### Band gap, effective electron mass and formation energy of crystals that contain cadmium

Listed below are 7 crystals that contain cadmium, each with its band gap, effective electron mass and formation energy, all calculated with revPBE as implemented in SIESTA.

```
crystal,band gap (eV),electron mass (mₑ),formation energy (eV/atom)
Cd4Pb2TeS5 (P3m1),1.0,0.29,-0.5495
Zn3Cd2Te3Se2 (Cm),0.8,0.08,-0.4924
Mg3Cd2Te3Se2 (Cm),1.4,0.15,-0.8133
HfCdSi2O7 (C2),3.7,0.50,-2.5149
CdSi2GeO7 (C2),2.5,0.36,-1.8608
TiCdSi2O7 (C2),2.8,2.08,-2.3586
Mg3ZnCd2O6 (C2/m),1.4,0.21,-1.7835
```

The table shows a broad inverse tendency: where the band gap is larger, the formation energy is usually lower. The band gap is largest for HfCdSi2O7, at 3.7 eV, and smallest for Zn3Cd2Te3Se2, at 0.8 eV. A mean band gap of 3.0 eV is found for the 3 crystals that contain silicon, as against 1.1 eV for the rest of the table.